# Nitrogen-doped crystals that contain oxygen: gap between filled and empty levels and substitution energy

Listed below are 8 nitrogen-doped crystals that contain oxygen together with their gap between filled and empty levels and substitution energy, each obtained from a PBE calculation in GPAW.

| crystal | crystal structure | defect | gap between filled and empty levels (eV) | substitution energy (eV) |
|---|---|---|---|---|
| Zr3HfO8 | I-42m | N-doped, cell of 24 atoms | 0.31 | 5.5 |
| SiGeO4 | Cmmm | N-doped, cell of 24 atoms | 0.59 | 4.3 |
| ZnO | wurtzite | N-doped, cell of 36 atoms | 0.00 | 4.6 |
| BaSrTi2O6 | P4mm | N-doped, cell of 40 atoms | 0.00 | 5.3 |
| YNbO4 | P2/c | N-doped, cell of 24 atoms | 0.80 | 5.1 |
| Ag2O | Pn-3m | N-doped, cell of 24 atoms | 0.00 | 2.9 |
| ZrHfSi2O8 | I-4 | N-doped, cell of 24 atoms | 1.02 | 4.9 |
| Ba2TiSnO6 | P4mm | N-doped, cell of 40 atoms | 0.00 | 5.2 |

Comparing N-doped YNbO4 with N-doped Ba2TiSnO6 shows that similar substitution energies (5.1 eV, 5.2 eV) can coexist with quite different gaps between filled and empty levels (0.80 eV, 0.00 eV). The substitution energy and the gap between filled and empty levels do not appear to be related in any consistent way here.